# Crystals of space group Pm that contain nitrogen: mean nearest-neighbour distance, lattice parameter b and effective electron mass

Calculated mean nearest-neighbour distance, lattice parameter b and effective electron mass for 6 crystals of space group Pm that contain nitrogen follow. Method: WC, program: SIESTA 5.4.2.

| crystal | mean nearest-neighbour distance (Å) | b (Å) | electron mass (mₑ) |
|---|---|---|---|
| BaPbC2S2N2Cl2 | 1.98 | 4.45 | 0.808 |
| Ge3Sn3N8 | 1.92 | 3.26 | 0.165 |
| Hf3Ge3N8 | 1.92 | 3.29 | 0.437 |
| Zr3Si3N8 | 1.83 | 3.16 | 0.826 |
| Hf3Si3N8 | 1.82 | 3.15 | 0.651 |
| Si3Ge3N8 | 1.77 | 3.01 | 0.425 |

Crystals with a larger lattice parameter b mostly have a larger mean nearest-neighbour distance as well.